### Crystals of space group Pm compared by mean nearest-neighbour distance, formation energy, Poisson's ratio and bulk modulus

The table lists the mean nearest-neighbour distance, formation energy, Poisson's ratio and bulk modulus of 13 crystals of space group Pm, calculated with PBEsol in GPAW.

| crystal | mean nearest-neighbour distance (Å) | formation energy (eV/atom) | Poisson's ratio | bulk modulus (GPa) |
|---|---|---|---|---|
| Si2GeSnO8 | 1.8398 | -2.152 | 0.2604 | 250 |
| CdGeH2O4 | 1.3996 | -1.337 | 0.3069 | 138 |
| Si10GeSn | 2.3751 | 0.044 | 0.2344 | 85 |
| Al4SbAs2P | 2.4477 | -0.361 | 0.2722 | 69 |
| Zn2Cd2Se3S | 2.4326 | -0.623 | 0.3399 | 59 |
| MgZnCd2Se4 | 2.5197 | -0.743 | 0.3558 | 54 |
| Cd4TeSe2S | 2.6010 | -0.515 | 0.3623 | 52 |
| BaSrTe2O6 | 2.0331 | -1.999 | 0.3417 | 51 |
| Ag6AsPSe8 | 2.4104 | -0.044 | 0.3995 | 46 |
| GeSnS2 | 2.4979 | -0.399 | 0.2587 | 45 |
| Cd3HgTe3S | 2.6633 | -0.342 | 0.3608 | 45 |
| K2Y2S3O | 2.6203 | -2.123 | 0.2358 | 43 |
| Al2In2SeS3 | 2.4390 | -0.650 | 0.2256 | 33 |

Knowing the Poisson's ratio of a crystal in this table tells us little about its formation energy. The lowest Poisson's ratio belongs to Al2In2SeS3 (0.2256), the highest Poisson's ratio to Ag6AsPSe8 (0.3995).